# Computed density of states near the Fermi level and mean nearest-neighbour distance for single layers

Using SIESTA 5.4.2 and PBE, we obtained the density of states near the Fermi level and mean nearest-neighbour distance of 16 single layers, listed in the table that follows.

| crystal | DOS within 0.2 eV of the Fermi level (states/eV per atom) | mean nearest-neighbour distance (Å) |
|---|---|---|
| TiSnS4 | 0.149 | 2.495 |
| TiSnSe4 | 0.232 | 2.639 |
| In4GeSnTe8 | 0.248 | 2.971 |
| Re2Se3S | 0.279 | 2.475 |
| ReWTe4 | 0.335 | 2.741 |
| GaGeBiTe4 | 0.338 | 2.937 |
| WMoS6 | 0.366 | 2.262 |
| TiTeSe | 0.400 | 2.652 |
| WMoSe6 | 0.416 | 2.414 |
| ReWTeSe3 | 0.433 | 2.589 |
| NbWSe4 | 0.569 | 2.589 |
| NbSe2 | 0.712 | 2.634 |
| MoSnTe4 | 0.739 | 2.864 |
| FeCl2 | 0.852 | 2.479 |
| FeBr2 | 0.989 | 2.635 |
| FeI2 | 1.128 | 2.835 |

In this table, the mean nearest-neighbour distance shows no clear dependence on the density of states near the Fermi level.